Calculations with PET-OMAD-S in UPET provided the density and mean nearest-neighbour distance of 7 crystals of space group R-3m, which are listed in the table below. The mean atomic mass in the table is not a calculated result but follows directly from the chemical formula.

| crystal | density (g/cm³) | mean atomic mass (u) | mean nearest-neighbour distance (Å) |
|---|---|---|---|
| Y2ScGaN4 | 5.91 | 44 | 2.2763 |
| InCu3O2 | 6.11 | 56 | 1.9409 |
| NbVC2 | 7.04 | 42 | 2.1225 |
| Hg2TeS | 9.90 | 140 | 2.8163 |
| Zr3NbC4 | 7.04 | 52 | 2.2926 |
| Ba3Nb2O8 | 5.43 | 56 | 2.0253 |
| CdPb3Te4 | 8.15 | 156 | 3.1433 |

Among these crystals, Hg2TeS has the highest density, at 9.90 g/cm³, and Ba3Nb2O8 the lowest, at 5.43 g/cm³. The mean nearest-neighbour distance and the density tend to rise together: where the mean nearest-neighbour distance is larger, the density is mostly higher too. Y2ScGaN4 and InCu3O2 run against this tendency. Y2ScGaN4 has the larger mean nearest-neighbour distance of the two (2.2763 Å and 1.9409 Å), while its density is lower (5.91 g/cm³ and 6.11 g/cm³).